Calculated densities of states near the Fermi level of crystals of space group I4/mmm

Below are the densities of states near the Fermi level of 11 crystals of space group I4/mmm. They were calculated with HSE06. The program was the unnamed code. The crystal structures had been relaxed beforehand with a different method, PBEsol. Mean atomic mass comes directly from the formula. The calculations do not produce it.

| crystal | DOS within 0.2 eV of the Fermi level (states/eV per atom) | mean atomic mass (u) |
|---|---|---|
| V8Cr | 1.156 | 51.06 |
| LaCo2Ge2 | 0.271 | 80.41 |
| Nb7V | 1.208 | 87.66 |
| CoRu8 | 0.831 | 96.39 |
| BaMn2Sn2 | 0.123 | 96.93 |
| LaRu2Ge2 | 0.331 | 97.26 |
| BaMn2Pb2 | 0.167 | 132.32 |
| LaAu2Ge2 | 0.207 | 135.62 |
| HgSe | 0.364 | 139.78 |
| Nb2Au3 | 0.543 | 155.34 |
| Hf8Cr | 1.071 | 164.44 |

Sorting these crystals by density of states near the Fermi level gives no clear pattern in the mean atomic mass. Consider the 3 crystals that contain lanthanum. Their density of states near the Fermi level has a mean of 0.270 states/eV per atom. The other crystals have a mean density of states near the Fermi level of 0.683 states/eV per atom.